The table below gives the outward shift of the neighbours, density of states near the Fermi level and maximum shift of a host atom of 7 point defects in crystals that contain oxygen, as calculated with PBEsol in VASP.

| crystal | crystal structure | defect | mean outward shift of neighbours (Å) | DOS within 0.4 eV of the Fermi level (states/eV per atom) | max. shift of a host atom (Å) |
|---|---|---|---|---|---|
| CoNiO3 | R-3 | Ni-on-Co antisite, cell of 40 atoms | 0.027 | 0.54 | 0.03 |
| Zr2CO | R-3m | C vacancy, cell of 27 atoms | 0.057 | 0.40 | 0.06 |
| TiNbO4 | Pmma | Ti-on-Nb antisite, cell of 24 atoms | −0.019 | 0.57 | 0.07 |
| CoPtO2 | R-3m | Co vacancy, cell of 27 atoms | 0.081 | 0.49 | 0.08 |
| HfTi2WO8 | Cmm2 | Hf-on-Ti antisite (site 1 of 2), cell of 24 atoms | 0.045 | 0.41 | 0.11 |
| Sr2NbRuO6 | I4/m | O vacancy (6-fold site), cell of 29 atoms | −0.084 | 0.32 | 0.20 |
| TaWO4 | Cmmm | W vacancy, cell of 23 atoms | 0.152 | 0.27 | 0.24 |

The density of states near the Fermi level and the maximum shift of a host atom broadly run in opposite directions: the crystals with a higher density of states near the Fermi level mostly have a smaller maximum shift of a host atom. This does not hold for the Co vacancy in CoPtO2 and the C vacancy in Zr2CO. The density of states near the Fermi level of the Co vacancy in CoPtO2 is higher (0.49 states/eV per atom against 0.40 states/eV per atom), but its maximum shift of a host atom is larger, at 0.08 Å against 0.06 Å. The maximum shift of a host atom ranges from 0.03 Å for the Ni-on-Co antisite in CoNiO3 to 0.24 Å for the W vacancy in TaWO4.